Calculations with GPAW 26.7.0 at the LDA level furnish the Fermi velocity, mean nearest-neighbour distance and transverse speed of sound of the 17 crystals of two elements collected in the following table. The mean atomic mass requires no calculation, being determined by the composition.

```
crystal	mean atomic mass (u)	mean Fermi velocity (×10⁵ m/s)	mean nearest-neighbour distance (Å)	transverse speed of sound (km/s)
MnFe2 (CdI2 type)	55.54	3.07	2.395	4.424
ScZn (CsCl type)	55.17	3.19	2.819	3.038
LuZn (CsCl type)	120.17	3.68	2.926	2.020
InPt3 (Cu3Au type)	175.01	4.03	2.800	2.029
TaPt (Pmma)	188.01	4.16	2.756	2.509
HfCo (CsCl type)	118.71	4.38	2.667	1.941
VIr (P4/mmm)	121.58	4.65	2.629	3.041
VRh3 (Cu3Au type)	89.92	4.91	2.640	3.997
NaGe2 (CdI2 type)	56.08	5.15	2.653	2.082
Al3Co (Cu3Au type)	34.97	5.65	2.637	3.961
AlRu (CsCl type)	64.03	5.72	2.560	3.803
YB2 (P6/mmm)	36.84	5.90	2.136	5.617
CaCd (CsCl type)	76.24	7.06	3.206	2.134
MoN (NiAs type)	54.98	7.21	2.141	3.760
HgSe (rock salt)	139.78	7.22	2.809	1.552
W2Mo (I4/mmm)	154.54	7.38	2.705	2.968
NbW2 (I4/mmm)	153.53	8.48	2.723	2.797
```

At 5.617 km/s, the transverse speed of sound of YB2 is the highest in the table, whereas that of HgSe, at 1.552 km/s, is the lowest. In most cases, the crystal with the higher transverse speed of sound of a given pair is the one with the smaller mean nearest-neighbour distance. Compare ScZn with HfCo: the transverse speed of sound is higher for ScZn (3.038 km/s, against 1.941 km/s), whereas the mean nearest-neighbour distance is larger (2.819 Å, against 2.667 Å).